The table below lists the minimum optical phonon frequency, Young's modulus, elastic constant C33 and elastic constant C11 of 12 crystals of space group R3m, all calculated with PET-OMat-S in UPET.

```
crystal      min. optical phonon at Γ (cm⁻¹)  Young's modulus (GPa)  C33 (GPa)  C11 (GPa)
Au3Pt4                                 18.27                   88.8     248.91        256
Zn3Cd5Se7S                             19.13                   49.9      89.32         76
Ga2In3Sb4As                            25.75                   54.6      82.02         72
Ga3In2Sb5                              26.05                   54.4      78.48         71
Zn3Cd2Te2S3                            28.50                   51.5      95.72         70
Be2Cd3S5                               32.82                   60.0     143.47         81
GaInBiP                                39.22                   60.8      91.13         83
Ni2Cu4Pt                               42.32                  186.1     287.15        304
Co3Ni3Ru                               65.90                  261.1     363.49        360
TiNi9Mo2                              110.71                  213.1     335.73        336
Al2GaB2N5                             115.98                  283.5     591.75        336
ZrNbSiB                               170.17                  190.7     229.48        245
```

Of all the crystals in the table, ZrNbSiB has the highest minimum optical phonon frequency at 170.17 cm⁻¹, while Au3Pt4 has the lowest minimum optical phonon frequency at 18.27 cm⁻¹. The Young's modulus and the minimum optical phonon frequency mostly go up together in this table: a higher Young's modulus usually comes with a higher minimum optical phonon frequency. Not every crystal fits, though. Au3Pt4 has a higher Young's modulus than Zn3Cd2Te2S3 (88.8 GPa against 51.5 GPa), yet a lower minimum optical phonon frequency (18.27 cm⁻¹ against 28.50 cm⁻¹). These results do not show whether each crystal can be made. Some of them exist only on paper so far.